# Table of densities of states near the Fermi level for crystals of space group P3m1

Below are the densities of states near the Fermi level of 16 crystals of space group P3m1. They were calculated, not measured. The method was PBEsol, and the program was GPAW. The calculations used structures relaxed earlier with rev-vdW-DF2. The mean atomic mass depends only on the formula. It is not an output of the calculations.

```
crystal      mean atomic mass (u)  DOS within 0.2 eV of the Fermi level (states/eV per atom)
Si3GeSn2C4                     44                                                      0.160
SiGe3C2                        45                                                      0.297
Ti2Si3Sn2C3                    45                                                      0.577
TiWSeS3                        68                                                      0.278
SiSn3C2                        68                                                      0.321
CoNiPI                         69                                                      0.734
WGeSeS3                        72                                                      0.335
Si3Sn2Pb2C3                    77                                                      0.323
CoNiAsI                        80                                                      0.866
VPt2Se3S3                      86                                                      0.293
CoNiSbI                        92                                                      0.799
ZrReSnSe6                      97                                                      0.361
TiWTeSe3                       99                                                      0.344
ZrWTeSe3                      107                                                      0.272
GaGe2SbTe5                    108                                                      0.291
AuGe2SbTe5                    122                                                      0.610
```

Sorting the crystals by mean atomic mass does not put them in any clear order of density of states near the Fermi level. The mean atomic mass is almost equal for TiWSeS3 and CoNiPI, at 68 u and 69 u. The density of states near the Fermi level is not. It is 0.278 states/eV per atom for TiWSeS3 and 0.734 states/eV per atom for CoNiPI.

The highest density of states near the Fermi level in the table belongs to CoNiAsI, with 0.866 states/eV per atom. The lowest belongs to Si3GeSn2C4, with 0.160 states/eV per atom. Split the table into the 3 crystals that contain iodine and the others. The mean density of states near the Fermi level is 0.800 states/eV per atom in the first group. It is 0.343 states/eV per atom in the second.